# Crystals of three elements: calculated band gaps

We calculated the band gaps of 8 crystals of three elements with PBE+D3(BJ) in GPAW 26.7.0, and the table collects the results. The structures used here had first been relaxed with PBEsol. Unlike the other columns, the mean atomic mass comes directly from the formula, not from the calculations.

| crystal | structure | band gap (eV) | mean atomic mass (u) |
|---|---|---|---|
| MgZn3S4 | Pmn2_1 | 2.5 | 44 |
| Mg3AsP | Pmm2 | 1.1 | 36 |
| Cd4TeSe3 | P-43m | 0.5 | 102 |
| In4As3N | P-43m | 0.0 | 87 |
| MgPbO2 | P4/nmm | 1.8 | 66 |
| InAlSb2 | P-4m2 | 0.5 | 96 |
| CsPbBr3 | Pnma | 2.8 | 116 |
| Ga5InN6 | Cm | 1.4 | 46 |

The largest band gap belongs to CsPbBr3, at 2.8 eV. The smallest belongs to In4As3N, at 0.0 eV. No clear link between band gap and mean atomic mass can be seen in these values. A mean band gap of 0.6 eV holds for the 3 crystals that contain indium, against 1.7 eV for the rest.